**Crystals that contain tellurium and their calculated effective hole masses**

For 10 crystals that contain tellurium we calculated the effective hole masses with r2SCAN+rVV10 in VASP, and the table collects the results. The geometry of each crystal comes from an earlier relaxation with PBE+D3(BJ). Keep in mind that the mean atomic mass comes from the formula, not from the calculations.

```
crystal        structure  hole mass (mₑ)  mean atomic mass (u)
BiSbTe2Se            R3m            0.07                132.98
In4Te2SeS           P3m1            0.11                103.19
ScSb3Te4Se2           Pm            0.14                107.86
Bi2Sb2Te2Se3S        R3m            0.15                118.57
GaIn3Te2Se2         P3m1            0.15                103.42
BiSb2AsTe3Se3         Pm            0.16                114.71
GaIn3TeSe3          P3m1            0.17                 97.34
Al2TeSe              R3m            0.36                 65.13
ScAsTeSe2            R3m            0.41                 81.08
Mo2TeSe2S            R3m            0.91                 84.92
```

The effective hole mass spans from 0.07 mₑ for BiSbTe2Se up to 0.91 mₑ for Mo2TeSe2S. If you sort by effective hole mass, the mean atomic mass tends to drop as you go along. It is a tendency, not a strict rule. One pair that breaks the pattern is BiSb2AsTe3Se3 and In4Te2SeS. The effective hole mass of BiSb2AsTe3Se3 is 0.16 mₑ and that of In4Te2SeS is 0.11 mₑ, yet the mean atomic mass of BiSb2AsTe3Se3, 114.71 u, is higher than the 103.19 u of In4Te2SeS. There is a further exception when you compare Mo2TeSe2S with Al2TeSe. The effective hole mass of Mo2TeSe2S is larger (0.91 mₑ versus 0.36 mₑ). Its mean atomic mass is nevertheless higher, 84.92 u against 65.13 u for Al2TeSe. Averaged over the 4 crystals that contain antimony, the effective hole mass is 0.13 mₑ. Over the remaining crystals it is 0.35 mₑ.